### Point defects in crystals that contain carbon: substitution energy, distance to the site's neighbours and change in volume per atom

For 14 point defects in crystals that contain carbon I calculated substitution energy, distance to the site's neighbours and change in volume per atom with r2SCAN. The runs were done in the unnamed plane-wave code, and the results are in the table.

| crystal | crystal structure | defect | substitution energy (eV) | mean distance to neighbours (Å) | change in volume (%) |
|---|---|---|---|---|---|
| TaC | rock salt | Ag-doped, cell of 54 atoms | 5.555 | 2.35 | 0.641 |
| Si5C | C2/m | As-doped, cell of 36 atoms | -0.785 | 2.15 | 4.005 |
| Sc4C3 | I-43d | Ti-doped, cell of 56 atoms | 0.523 | 2.07 | -0.653 |
| Nb2CN | R-3m | Zr-doped, cell of 28 atoms | -1.225 | 2.26 | 0.814 |
| Si3Ge2C | Cm | As-doped, cell of 36 atoms | -0.768 | 2.41 | 4.047 |
| Zr3Ta2C5 | R-3m | Ti-doped, cell of 30 atoms | 0.365 | 2.27 | -1.368 |
| Al6C3N2 | R-3m | Ga-doped, cell of 44 atoms | 1.288 | 1.93 | 0.240 |
| WSiC2 | P3m1 | Ga-doped, cell of 48 atoms | 0.979 | 2.03 | 0.872 |
| Hf3Nb2C5 | R-3m | B-doped, cell of 30 atoms | 0.544 | 2.31 | 0.617 |
| Zr2CN | Pmmm | S-doped, +3% biaxial strain in the (100) plane, cell of 32 atoms | 1.256 | 2.52 | 1.389 |
| NbWSi2C4 | P3m1 | N-doped, cell of 32 atoms | -1.559 | 2.06 | -0.620 |
| Nb5C2N3 | Cm | Ta-doped, cell of 30 atoms | -0.053 | 2.23 | -0.045 |
| SnGeSiC | R3m | P-doped, cell of 28 atoms | -0.771 | 2.25 | 3.822 |
| Zr3CN | R3c | F-doped, cell of 30 atoms | -2.688 | 2.40 | 0.196 |

I see no consistent connection between substitution energy and distance to the site's neighbours in these data.